Calculated values of formation energy, density and volume per atom across crystals that contain beryllium

For 12 crystals that contain beryllium, we calculated the formation energy, density and volume per atom with PET-OMAD-S, using UPET, and the results are collected in the table below. The mean atomic mass is included for reference and is obtained from the formula alone, not from the calculations.

```
crystal    structure  mean atomic mass (u)  formation energy (eV/atom)  density (g/cm³)  volume per atom (Å³)
BeSiN2          P3m1                 16.28                       -1.21             3.21                 8.421
Ta3Be2        P4/mbm                112.17                       -0.17            13.48                13.822
Be3Sn          P-6m2                 36.44                        0.71             4.32                13.998
Ta2Be         I4/mcm                123.64                       -0.15            14.20                14.455
BeSiN2         I-42d                 16.28                       -1.37             3.24                 8.339
MgBeCdS3        P3m1                 40.32                       -0.95             3.30                20.284
BeCd2HgS4         Pm                 70.33                       -0.59             5.39                21.684
YNbBe2Si2      P-3m1                 42.67                       -0.61             4.86                14.594
Zn4BeS5        I-4m2                 43.08                       -0.87             3.94                18.146
ZnBe5         P6/mmm                 18.41                        0.10             3.32                 9.204
BeB12C2         R-3m                 10.85                       -0.04             2.43                 7.404
ZrBe5            R32                 22.71                        0.33             3.28                11.502
```

There is a broad tendency for the mean atomic mass to be higher in crystals whose volume per atom is larger. An exception is MgBeCdS3: its volume per atom is larger than that of Ta3Be2 (20.284 Å³ against 13.822 Å³), yet its mean atomic mass is lower (40.32 u against 112.17 u). BeCd2HgS4 and Ta2Be likewise do not follow the pattern: with a volume per atom of 21.684 Å³, BeCd2HgS4 lies above Ta2Be at 14.455 Å³, but the mean atomic mass of BeCd2HgS4, 70.33 u, is lower than the 123.64 u found for Ta2Be. Among these crystals, BeCd2HgS4 has the largest volume per atom at 21.684 Å³, while BeB12C2 has the smallest at 7.404 Å³. The 3 crystals that contain sulfur have a mean volume per atom of 20.038 Å³, while the others average 11.304 Å³.